### Computed Debye temperature and Poisson's ratio of selected crystals of space group C2/m that contain oxygen

The table below lists the Debye temperature and Poisson's ratio of 13 crystals of space group C2/m that contain oxygen, calculated with MACE-MPA-0 in MACE. The mean atomic mass needs no calculation, since it follows from the formula alone.

| crystal | mean atomic mass (u) | elastic Debye temperature (K) | Poisson's ratio |
|---|---|---|---|
| BaMg2Hg3O6 | 74 | 242 | 0.3359 |
| KHf2RuO6 | 59 | 271 | 0.3417 |
| Sr2ZrHfO6 | 54 | 497 | 0.2705 |
| Ru3PbO8 | 53 | 426 | 0.3322 |
| CuSnO3 | 46 | 344 | 0.3236 |
| La2AlNiO6 | 46 | 395 | 0.3553 |
| V3IrO8 | 39 | 551 | 0.3294 |
| Mg2GeSn2O8 | 37 | 454 | 0.3272 |
| MgZn2CdSi2O8 | 32 | 543 | 0.3267 |
| Ca10ZnCdO12 | 32 | 544 | 0.2626 |
| Mg4ZrSiO8 | 25 | 668 | 0.2787 |
| Si3GeO8 | 24 | 1011 | 0.2169 |
| Li3Al2GaO6 | 20 | 802 | 0.2372 |

The Poisson's ratio ranges from 0.2169 for Si3GeO8 to 0.3553 for La2AlNiO6. If the crystals are compared in pairs, the one with the higher Poisson's ratio usually has the lower Debye temperature. The trend does not hold everywhere. Compare V3IrO8 and Sr2ZrHfO6, with a Poisson's ratio of 0.3294 and 0.2705 respectively. Although V3IrO8 has the higher Poisson's ratio, its Debye temperature of 551 K is higher than the 497 K found for Sr2ZrHfO6. Ru3PbO8 and CuSnO3 also go against the trend. The Poisson's ratio of Ru3PbO8 is higher than that of CuSnO3 (0.3322 and 0.3236 respectively), but the Debye temperature of Ru3PbO8, at 426 K, is higher than the 344 K found for CuSnO3.